# Calculated band gaps for crystals that contain scandium

Listed below are 7 crystals that contain scandium. Their band gaps were calculated in VASP 6.6.1 with TPSS. The structures used had been relaxed with r2SCAN. Mean atomic mass: from the formula, not from the calculations.

```
crystal             mean atomic mass (u)  band gap (eV)
ScTaPb2O6 (P4/mmm)                 73.63            2.1
KScHf2O6 (Amm2)                    53.70            3.6
Sc9In2SnB3 (P-3m1)                 52.36            0.0
Y3ScO6 (P3m1)                      40.77            3.8
Sc5InN6 (C2/m)                     35.30            0.6
ScGa3O6 (Cm)                       35.01            2.9
ScGe3H3O6 (R3m)                    27.84            2.1
```

- Of all entries, Y3ScO6 has the largest band gap and Sc9In2SnB3 the smallest band gap, with 3.8 eV and 0.0 eV.
- Between mean atomic mass and band gap there is no clear trend in these data.
- Sc5InN6 and ScGa3O6 have nearly the same mean atomic mass (35.30 u, 35.01 u) but clearly different band gap (0.6 eV, 2.9 eV).